## Crystals that contain oxygen: transverse speed of sound, Poisson's ratio and density

This table summarizes calculated values of transverse speed of sound, Poisson's ratio and density for 9 crystals that contain oxygen. Each value comes from LDA, as implemented in the unnamed code.

| crystal | structure | transverse speed of sound (km/s) | Poisson's ratio | density (g/cm³) |
|---|---|---|---|---|
| ZnIn2O4 | spinel | 3.04 | 0.33 | 6.939 |
| ZrGe3O8 | Cmmm | 4.47 | 0.28 | 6.048 |
| ReMoO6 | P4/mnc | 4.51 | 0.10 | 5.992 |
| KNaTaNbO6 | R3 | 3.48 | 0.28 | 5.935 |
| LaNbGe2O8 | I-4m2 | 3.40 | 0.34 | 5.667 |
| Ba2SrCaTi4O12 | I4/mmm | 4.54 | 0.26 | 5.575 |
| LaScO3 | C2/m | 2.82 | 0.36 | 5.561 |
| CsRb2TaO8 | I-42m | 1.75 | 0.33 | 5.255 |
| NaCrO2 | C2/m | 4.35 | 0.25 | 4.674 |

- The transverse speed of sound and the Poisson's ratio broadly move in opposite directions: where the transverse speed of sound is higher, the Poisson's ratio is usually lower.
- Not every pair follows this pattern. Although LaNbGe2O8 has a higher transverse speed of sound than CsRb2TaO8, 3.40 km/s versus 1.75 km/s, its Poisson's ratio of 0.34 is higher than that of CsRb2TaO8, which is 0.33.
- A similar transverse speed of sound does not guarantee a similar Poisson's ratio. For ReMoO6 and Ba2SrCaTi4O12, the transverse speeds of sound are 4.51 km/s and 4.54 km/s, while the Poisson's ratios are 0.10 and 0.26.

Volumes from LDA tend to be a little smaller than measured ones, so the densities come out slightly high. Whether all of these crystals can be prepared is not something these calculations can show, and a number of them exist only on paper.